## Summary of calculated formation energy, density and volume per atom in crystals that contain silicon

For 10 crystals that contain silicon, the table gives the formation energy, density and volume per atom. These are calculated values, obtained with PBEsol in SIESTA 5.4.2. The mean atomic mass is not a result of the calculations. It follows directly from the formula.

| crystal | structure | formation energy (eV/atom) | mean atomic mass (u) | density (g/cm³) | volume per atom (Å³) |
|---|---|---|---|---|---|
| Si2GeSnO8 | Cmm2 | -2.13 | 31 | 5.519 | 9.416 |
| Co4SiGe | Pmn2_1 | -0.34 | 56 | 8.623 | 10.798 |
| TiSi | Cmmm | -0.63 | 38 | 4.437 | 14.211 |
| HfVNiPt5Si8 | Pm | -0.58 | 93 | 10.399 | 14.852 |
| Si9GeSn2 | P31m | 0.10 | 47 | 3.427 | 22.728 |
| Ba2Si3Ge | P-1 | -0.52 | 72 | 4.670 | 25.573 |
| SiGe3Pb2 | P3m1 | 0.31 | 110 | 6.437 | 28.393 |
| SiGe5Sb8 | Pm | 0.27 | 98 | 5.313 | 30.478 |
| SiSn7 | P-43m | 0.05 | 107 | 5.365 | 33.233 |
| CdSiBi2 | P3m1 | 0.40 | 140 | 6.804 | 34.073 |

On the whole, a higher mean atomic mass goes with a larger volume per atom, but not in every case. One exception is Co4SiGe, with a mean atomic mass of 56 u and a volume per atom of 10.798 Å³, compared with TiSi, with a mean atomic mass of 38 u and a volume per atom of 14.211 Å³. Its mean atomic mass is higher, but its volume per atom is smaller. The volume per atom is largest for CdSiBi2, with 34.073 Å³, and smallest for Si2GeSnO8, with 9.416 Å³.